**Calculated density, minimum direct gap and effective electron mass of crystals that contain hydrogen**

For 13 crystals that contain hydrogen, density, minimum direct gap and effective electron mass were computed at the optB88-vdW level using SIESTA and are summarized in the table. The mean atomic masses listed are formula-based values, not calculation results.

```json
[
  {"crystal": "MgCdHF3", "structure": "Cmcm", "density (g/cm³)": 4.27, "minimum direct gap (eV)": 4.7, "electron mass (mₑ)": 1.0, "mean atomic mass (u)": 32},
  {"crystal": "KPH2SO3", "structure": "Cm", "density (g/cm³)": 2.27, "minimum direct gap (eV)": 4.7, "electron mass (mₑ)": 0.5, "mean atomic mass (u)": 19},
  {"crystal": "SrH4O3", "structure": "Pmc2_1", "density (g/cm³)": 3.14, "minimum direct gap (eV)": 4.4, "electron mass (mₑ)": 0.5, "mean atomic mass (u)": 17},
  {"crystal": "MgHgHF3", "structure": "Cmcm", "density (g/cm³)": 5.98, "minimum direct gap (eV)": 3.5, "electron mass (mₑ)": 0.7, "mean atomic mass (u)": 47},
  {"crystal": "LiH2N", "structure": "P4_2/ncm", "density (g/cm³)": 1.31, "minimum direct gap (eV)": 3.4, "electron mass (mₑ)": 0.5, "mean atomic mass (u)": 6},
  {"crystal": "Mg2RuH6", "structure": "Fm-3m", "density (g/cm³)": 3.53, "minimum direct gap (eV)": 3.1, "electron mass (mₑ)": 0.7, "mean atomic mass (u)": 17},
  {"crystal": "LiInH2F2", "structure": "R3m", "density (g/cm³)": 3.91, "minimum direct gap (eV)": 2.7, "electron mass (mₑ)": 0.6, "mean atomic mass (u)": 27},
  {"crystal": "KH2N", "structure": "P4_2/ncm", "density (g/cm³)": 1.85, "minimum direct gap (eV)": 2.6, "electron mass (mₑ)": 0.4, "mean atomic mass (u)": 14},
  {"crystal": "Ca2RuH6", "structure": "Fm-3m", "density (g/cm³)": 3.35, "minimum direct gap (eV)": 2.5, "electron mass (mₑ)": 0.7, "mean atomic mass (u)": 21},
  {"crystal": "NaH2N", "structure": "P4_2/ncm", "density (g/cm³)": 1.71, "minimum direct gap (eV)": 2.4, "electron mass (mₑ)": 0.4, "mean atomic mass (u)": 10},
  {"crystal": "LaHO", "structure": "Fddd", "density (g/cm³)": 4.90, "minimum direct gap (eV)": 2.3, "electron mass (mₑ)": 0.6, "mean atomic mass (u)": 52},
  {"crystal": "Sr2RuH6", "structure": "Fm-3m", "density (g/cm³)": 4.29, "minimum direct gap (eV)": 2.3, "electron mass (mₑ)": 0.7, "mean atomic mass (u)": 31},
  {"crystal": "Ba2RuH6", "structure": "Fm-3m", "density (g/cm³)": 4.91, "minimum direct gap (eV)": 2.1, "electron mass (mₑ)": 1.1, "mean atomic mass (u)": 42}
]
```

Crystals with a higher mean atomic mass tend to have a higher density. For KPH2SO3 and Mg2RuH6 the trend does not hold: KPH2SO3 has the higher mean atomic mass (19 u, 17 u for Mg2RuH6), and its density of 2.27 g/cm³ is lower than the 3.53 g/cm³ of Mg2RuH6. Although its atoms are heavier, KPH2SO3 is less dense than Mg2RuH6 because each atom takes up more room (13.93 Å³ against 8.13 Å³). Density being the mean atomic mass over the volume per atom, the volume difference outweighs the mass difference.